Calculated maximum shift of a host atom, outward shift of the neighbours and defect formation energy of point defects in crystals that contain indium

The table lists 11 point defects in crystals that contain indium. For each, it gives the maximum shift of a host atom, outward shift of the neighbours and defect formation energy. The values were calculated with PBE+D3(BJ) in Quantum ESPRESSO.

\begin{tabular}{lrrrrr}
\hline
crystal & crystal structure & defect & max. shift of a host atom (Å) & mean outward shift of neighbours (Å) & defect formation energy (eV) \\
\hline
GaIn3Se3S & P3m1 & In-on-Ga antisite, cell of 32 atoms & 0.173 & 0.1 & 0.09 \\
In2SeS & P3m1 & S-on-Se antisite (site 2 of 2), cell of 32 atoms & 0.031 & 0.0 & -0.26 \\
In2BiSb & P4mm & In-on-Sb antisite, cell of 32 atoms & 0.096 & -0.1 & 0.39 \\
Ga3InTeSe3 & P3m1 & Se vacancy (site 1 of 3), −2.4\% biaxial strain in the (0001) plane, cell of 31 atoms & 0.176 & -0.2 & 3.00 \\
InSe & P6\_3/mmc & Se vacancy, +1.5\% biaxial strain in the (0001) plane, cell of 31 atoms & 0.259 & -0.3 & 1.52 \\
GaIn3Se4 & P3m1 & Se vacancy (site 3 of 4), cell of 31 atoms & 0.283 & -0.3 & 2.15 \\
Ga2In2TeSe3 & P3m1 & Te vacancy, −3\% biaxial strain in the (0001) plane, cell of 31 atoms & 0.365 & -0.4 & 0.45 \\
GaIn3Te2Se2 & P3m1 & Te vacancy (site 1 of 2), cell of 31 atoms & 0.385 & -0.4 & 1.62 \\
GaInS2 & R3m & In vacancy, cell of 27 atoms & 1.740 & -0.5 & 2.63 \\
GaIn2S4 & P3m1 & S vacancy (next to 3 In), cell of 27 atoms & 0.498 & -0.5 & 0.36 \\
In4Se3S & P3m1 & In vacancy (site 2 of 4), cell of 31 atoms & 1.335 & -0.8 & 2.43 \\
\hline
\end{tabular}

Maximum shift of a host atom and outward shift of the neighbours tended to move in opposite directions. A larger maximum shift of a host atom usually came with a smaller outward shift of the neighbours. An exception appeared with the In-on-Ga antisite in GaIn3Se3S. Its maximum shift of a host atom of 0.173 Å exceeded the 0.031 Å of the S-on-Se antisite in In2SeS. Its outward shift of the neighbours of 0.1 Å was nonetheless larger than that of the S-on-Se antisite in In2SeS, which was 0.0 Å. The outward shift of the neighbours was largest for the In-on-Ga antisite in GaIn3Se3S (0.1 Å) and smallest for the In vacancy in In4Se3S (−0.8 Å). We treated neutral defects only. The energies refer to exchange of atoms with the pure elements.